For 13 films with (11-20) faces that contain sulfur, the band gap, electron affinity, mean nearest-neighbour distance and ionisation energy given here were calculated with PBEsol, using VASP 6.6.1.

```
crystal	crystal structure	film	band gap (eV)	electron affinity (eV)	mean nearest-neighbour distance (Å)	ionisation energy (eV)
KInS2(11-20)	R-3m	3.9 Å	2.7	2.67	2.66	5.4
Mg3ZnS4(11-20)	P-6m2	10.6 Å	2.1	3.52	2.39	5.6
BaS(11-20)	NiAs type	8.7 Å	2.1	2.06	3.01	4.1
Cd5Te4S(11-20)	R3m	4.5 Å	2.0	3.49	2.66	5.5
Zn3Cd2Se2S3(11-20)	R3m	8.0 Å	2.0	4.01	2.34	6.0
Zn5TeSe2S2(11-20)	R3m	7.9 Å	2.0	3.61	2.35	5.6
CdS(11-20)	wurtzite	8.3 Å	1.9	4.25	2.47	6.1
Hf2SN2(11-20)	P6_3/mmc	7.1 Å	1.8	4.37	2.16	6.2
Pb3SeS2(11-20)	P-3m1	4.2 Å	1.7	3.15	2.71	4.8
Cd2SnPb2S5(11-20)	R3m	8.0 Å	1.3	3.52	2.58	4.9
Cd2HgSeS2(11-20)	P3m1	6.3 Å	1.3	4.35	2.51	5.7
CdPbSeS(11-20)	R3m	8.2 Å	1.2	3.66	2.60	4.9
GeS(11-20)	R3m	7.5 Å	0.9	4.02	2.43	4.9
```

At the upper end of the mean nearest-neighbour distance values stands BaS(11-20), with 3.01 Å. At the lower end stands Hf2SN2(11-20), with 2.16 Å. Crystals with a higher ionisation energy tend, on the whole, to have a smaller mean nearest-neighbour distance. One departure from this pattern concerns Cd5Te4S(11-20) and GeS(11-20). The ionisation energy of Cd5Te4S(11-20) is higher (5.5 eV against 4.9 eV), while its mean nearest-neighbour distance is larger (2.66 Å against 2.43 Å). A further exception is CdS(11-20), whose ionisation energy is higher than that of Zn5TeSe2S2(11-20) (6.1 eV against 5.6 eV), yet whose mean nearest-neighbour distance, at 2.47 Å, is larger than the 2.35 Å found for Zn5TeSe2S2(11-20).